The table lists the minimum direct gaps of 12 crystals that contain mercury, calculated with HSE06@PBE in GPAW. Structural relaxation was carried out beforehand with PBE. The column of mean atomic masses follows from the formulas and requires no calculation of the crystals.

| crystal | minimum direct gap (eV) | mean atomic mass (u) |
|---|---|---|
| ZrHgB2O6 (R-3) | 4.62 | 40.94 |
| HgWTeO6 (P-42_1m) | 3.96 | 67.56 |
| ZnHgF4 (I4_1/amd) | 3.59 | 56.99 |
| Li2HgSi2O6 (R-3) | 3.48 | 33.33 |
| HgCl2 (I-42d) | 3.41 | 90.50 |
| Hg3S2Cl2 (I2_13) | 3.00 | 105.26 |
| ZnIn4HgO8 (F-43m) | 1.92 | 60.95 |
| ZrHgN2 (R-3m) | 1.87 | 79.96 |
| MgHg3Ge2Se8 (C2) | 1.24 | 100.22 |
| HgPdO2 (Pmna) | 1.15 | 84.75 |
| Cd5HgSe4S2 (P3m1) | 1.04 | 95.22 |
| Zn3Hg3Pb2S8 (P3m1) | 0.94 | 91.80 |

ZrHgB2O6 has the largest minimum direct gap of all entries, 4.62 eV, while Zn3Hg3Pb2S8 has the smallest minimum direct gap, 0.94 eV. For most pairs of crystals in the table, the one with the larger minimum direct gap has the lower mean atomic mass. An exception is Hg3S2Cl2: its minimum direct gap is larger than that of HgPdO2 (3.00 eV against 1.15 eV), yet its mean atomic mass is higher (105.26 u against 84.75 u).

It cannot be concluded from these calculations that all of the crystals can be made. Some have not been realized outside computation.